Computed substitution energy and distance to the site's neighbours for a set of point defects in crystals that contain tin

In what follows, 11 point defects in crystals that contain tin are compared by their substitution energy and distance to the site's neighbours, all calculated with r2SCAN+D3(BJ) in the unnamed code.

```json
[
  {"crystal": "TaSn2Se4S2", "crystal structure": "P3m1", "defect": "Cl-doped, cell of 36 atoms", "substitution energy (eV)": -0.75, "mean distance to neighbours (Å)": 2.8005},
  {"crystal": "MgSnAsP", "crystal structure": "I2_12_12_1", "defect": "Ca-doped, cell of 40 atoms", "substitution energy (eV)": -0.40, "mean distance to neighbours (Å)": 2.7793},
  {"crystal": "Pt2Sn3S10", "crystal structure": "C2/m", "defect": "Cl-doped, cell of 45 atoms", "substitution energy (eV)": 0.17, "mean distance to neighbours (Å)": 2.7379},
  {"crystal": "Ge3Sn", "crystal structure": "Pmn2_1", "defect": "As-doped, cell of 32 atoms", "substitution energy (eV)": 0.32, "mean distance to neighbours (Å)": 2.5274},
  {"crystal": "HfSnS4", "crystal structure": "P-3m1", "defect": "In-doped, cell of 24 atoms", "substitution energy (eV)": 0.72, "mean distance to neighbours (Å)": 2.6039},
  {"crystal": "ZrPdSn", "crystal structure": "half-Heusler", "defect": "Al-doped, cell of 24 atoms", "substitution energy (eV)": 0.98, "mean distance to neighbours (Å)": 2.6798},
  {"crystal": "Si2SnC3", "crystal structure": "Cm", "defect": "Al-doped, cell of 24 atoms", "substitution energy (eV)": 1.08, "mean distance to neighbours (Å)": 2.0196},
  {"crystal": "ZnSnP2", "crystal structure": "P-4m2", "defect": "Ge-doped, cell of 32 atoms", "substitution energy (eV)": 1.43, "mean distance to neighbours (Å)": 2.4964},
  {"crystal": "SnSe2", "crystal structure": "CdI2 type", "defect": "Be-doped, cell of 27 atoms", "substitution energy (eV)": 2.30, "mean distance to neighbours (Å)": 2.5431},
  {"crystal": "MgSnO2", "crystal structure": "Pm", "defect": "Ga-doped, cell of 24 atoms", "substitution energy (eV)": 3.50, "mean distance to neighbours (Å)": 1.9282},
  {"crystal": "CdSn2O3", "crystal structure": "C2/m", "defect": "N-doped, cell of 36 atoms", "substitution energy (eV)": 3.64, "mean distance to neighbours (Å)": 2.1552}
]
```

Of the crystals listed, Cl-doped TaSn2Se4S2 has the largest distance to the site's neighbours, 2.8005 Å, and Ga-doped MgSnO2 the smallest, 1.9282 Å. Broadly, the substitution energy and the distance to the site's neighbours move in opposite directions, with some exceptions.

Against this tendency, Al-doped ZrPdSn has a higher substitution energy than As-doped Ge3Sn (0.98 eV against 0.32 eV) but a larger distance to the site's neighbours (2.6798 Å against 2.5274 Å). Splitting the table, the 3 crystals that contain sulfur average 2.7141 Å in distance to the site's neighbours, and the rest 2.3911 Å. Only neutral defects are treated, and their energies are for atoms exchanged with the pure elements.